The ionisation energy, minimum direct gap and electron affinity shown here for 16 films that contain gallium were obtained by calculation, with SCAN as the method and GPAW as the program. For the structures themselves we relied on a previous relaxation with PBE.

```
crystal           crystal structure                     film  ionisation energy (eV)  minimum direct gap (eV)  electron affinity (eV)
AlGa4P5(010)                   Imm2                    9.7 Å                   5.740                      1.8                   4.469
Al2GaAs2P(010)                 Imm2                   18.0 Å                   5.517                      1.9                   4.199
GaIn2N3(100)                  I-4m2                    5.2 Å                   5.385                      0.8                   4.768
GaP(10-10)                 wurtzite                   13.4 Å                   5.504                      1.8                   3.876
GaAlP2(100)                   P-4m2                   17.5 Å                   5.782                      1.9                   4.358
Al2Ga3As5(100)                 Imm2                    6.1 Å                   5.395                      0.8                   4.851
TaGaC2(11-20)                   R3m                    8.6 Å                   4.413                      0.9                   3.655
GaSb(110)                         –  11 Å, Sb at the surface                   4.653                      0.7                   4.184
GaInN2(100)                  Pmn2_1                   10.2 Å                   5.710                      1.0                   4.691
Ga2AsP(100)                    C2/m                   13.1 Å                   4.783                      0.3                   4.438
Al2Ga3AsP4(100)                Imm2                    7.9 Å                   5.720                      1.6                   4.104
GaAs(110)               zinc blende                   12.2 Å                   5.144                      1.1                   4.024
GaIn2SbAs2(010)                Imm2                    6.5 Å                   4.679                      0.7                   4.245
Ga5Bi2Sb3(110)                    –  11 Å, Bi at the surface                   4.309                      0.4                   4.016
Ga3Sb2P(010)                   Imm2                   12.7 Å                   4.684                      0.5                   4.333
AlGa2As2P(11-20)               P3m1                   10.0 Å                   5.432                      1.5                   4.298
```

On the whole, crystals with a higher ionisation energy also have a larger minimum direct gap, though the pattern is not without exceptions. Ga2AsP(100) does not fit this tendency: its ionisation energy is higher than that of TaGaC2(11-20) (4.783 eV against 4.413 eV), yet its minimum direct gap is smaller (0.3 eV against 0.9 eV). Grouping by whether they contain aluminium, we find a mean minimum direct gap of 1.6 eV for the 6 that do and 0.8 eV for those that do not. With ionisation energies of 5.385 eV and 5.432 eV, GaIn2N3(100) and AlGa2As2P(11-20) are nearly level, whereas their minimum direct gaps of 0.8 eV and 1.5 eV are not.